## Results for sheets that contain sulfur: layer spacing and mean nearest-neighbour distance

For 8 sheets that contain sulfur, the table lists layer spacing and mean nearest-neighbour distance. These are calculated values, obtained with SevenNet-0+D3(BJ) in SevenNet.

| crystal | form | layer spacing (Å) | mean nearest-neighbour distance (Å) |
|---|---|---|---|
| Sn3Se2S4 | 2 layers | 5.8599 | 2.61 |
| HfSeS | 2 layers | 5.8602 | 2.58 |
| W3MoS8 | 2 layers | 6.0042 | 2.41 |
| WSeS | parallel, S over W | 6.1449 | 2.45 |
| Mo2Se3S | 2 layers | 6.2004 | 2.47 |
| Mo2TeSeS2 | 2 layers | 6.5783 | 2.47 |
| Ga2In2SeS3 | 2 layers | 8.0806 | 2.41 |
| Al2SeS | 3 layers | 8.1030 | 2.37 |

- The mean nearest-neighbour distance is largest for Sn3Se2S4, at 2.61 Å, and smallest for Al2SeS, at 2.37 Å.
- The table suggests that the layer spacing tends to be smaller in crystals whose mean nearest-neighbour distance is larger, at least as a rule.
- Take Mo2TeSeS2 and W3MoS8, which do not fit: the mean nearest-neighbour distance of Mo2TeSeS2 is larger (2.47 Å, against 2.41 Å for W3MoS8), whilst its layer spacing is larger (6.5783 Å, against 6.0042 Å).